### Films that contain tungsten and their computed density of states near the Fermi level and work function

The table below covers 12 films that contain tungsten. For each one it gives the density of states near the Fermi level and work function as I computed them with LDA in SIESTA. All geometries had been relaxed with PBEsol before I ran these calculations.

| crystal | crystal structure | film | DOS within 0.2 eV of the Fermi level (states/eV per atom) | work function (eV) |
|---|---|---|---|---|
| Ta3Nb2W5(100) | – | 8 Å, Nb at the surface | 1.0 | 3.52 |
| ZrWC2(11-20) | P-6m2 | 9.3 Å | 0.5 | 3.58 |
| TiW2(0001) | CdI2 type | 16.5 Å | 1.0 | 3.83 |
| WMo5(100) | P2/m | 10.8 Å | 0.6 | 3.83 |
| W4Mo(100) | C2/m | 6.4 Å | 1.0 | 4.16 |
| WMoC(001) | P2_1/c | 6.0 Å | 0.7 | 4.21 |
| WMoSi4(100) | Cmmm | 9.0 Å | 0.5 | 4.40 |
| NbWSi4(100) | C2/m | 4.0 Å | 0.9 | 4.45 |
| WSiC2(11-20) | P3m1 | 7.7 Å | 0.4 | 4.78 |
| W2MoSi6(100) | C2/m | 11.8 Å | 0.3 | 4.85 |
| RuWO5(010) | Amm2 | 9.8 Å | 0.3 | 5.50 |
| WSiO4(100) | Cmmm | 9.5 Å | 0.1 | 5.72 |

- The work function ranges from 3.52 eV for Ta3Nb2W5(100) up to 5.72 eV for WSiO4(100).
- As a rough trend, the entries with a higher density of states near the Fermi level have a smaller work function.
- It doesn't hold for every pair. For NbWSi4(100) I get a density of states near the Fermi level of 0.9 states/eV per atom and a work function of 4.45 eV, for ZrWC2(11-20) a density of states near the Fermi level of 0.5 states/eV per atom and a work function of 3.58 eV, so NbWSi4(100) has the higher density of states near the Fermi level but its work function is larger.
- I get a mean work function of 4.84 eV for the 5 crystals that contain silicon and 4.09 eV for all others.